**A table of estimated Vickers hardness, effective hole mass and transverse speed of sound for crystals of space group P-43m that contain phosphorus**

We calculated the estimated Vickers hardness, effective hole mass and transverse speed of sound of 10 crystals of space group P-43m that contain phosphorus with r2SCAN, using VASP 6.6.1. The results are shown in the table below.

| crystal | estimated Vickers hardness (GPa) | hole mass (mₑ) | transverse speed of sound (km/s) |
|---|---|---|---|
| B4AsP3 | 24.82 | 0.3 | 6.74 |
| B4As3P | 21.93 | 0.2 | 5.55 |
| Al4AsP3 | 7.60 | 0.3 | 4.30 |
| B4PN3 | 41.67 | 0.4 | 9.16 |
| In4SbP3 | 4.60 | 0.1 | 2.47 |
| Al4P3N | 9.54 | 0.4 | 4.96 |
| B4P3N | 29.49 | 0.3 | 7.97 |
| Al4As3P | 7.08 | 0.3 | 3.72 |
| Ga4As3P | 7.52 | 0.1 | 3.15 |
| Al4Sb3P | 5.37 | 0.2 | 3.03 |

The crystal with the highest transverse speed of sound is B4PN3 (9.16 km/s), and the one with the lowest transverse speed of sound is In4SbP3 (2.47 km/s). In this table, a higher estimated Vickers hardness mostly comes with a higher transverse speed of sound. We should read this as a tendency, since not every pair of crystals follows it. Ga4As3P does not follow this pattern. Its estimated Vickers hardness of 7.52 GPa is higher than the 7.08 GPa of Al4As3P, yet its transverse speed of sound, 3.15 km/s, is lower than that of Al4As3P (3.72 km/s). Taking the mean transverse speed of sound over the 4 crystals that contain boron gives 7.36 km/s. For the remaining crystals, the mean is 3.60 km/s.